The table lists volume per atom and formation energy for 6 crystals of space group P2/m that contain tellurium, calculated with SevenNet-l3i5 in SevenNet.

| crystal | volume per atom (Å³) | formation energy (eV/atom) |
|---|---|---|
| GeSnTe2 | 30.1 | -0.1771 |
| GaInTe2 | 29.0 | -0.2512 |
| GaInTeSe | 27.1 | -0.3105 |
| ZrCrAgTe4 | 28.5 | -0.4233 |
| NbPtTe2Se2 | 26.6 | -0.4491 |
| NbMoTe2Se2 | 26.5 | -0.4748 |

The formation energy is highest for GeSnTe2, at -0.1771 eV/atom, and lowest for NbMoTe2Se2, at -0.4748 eV/atom. A higher formation energy generally goes with a larger volume per atom in this set.

GaInTeSe departs from this. Its formation energy is higher than that of ZrCrAgTe4 (-0.3105 eV/atom against -0.4233 eV/atom), yet its volume per atom is smaller (27.1 Å³ against 28.5 Å³). The mean formation energy is -0.4115 eV/atom for the 3 crystals that contain selenium and -0.2839 eV/atom for the remainder.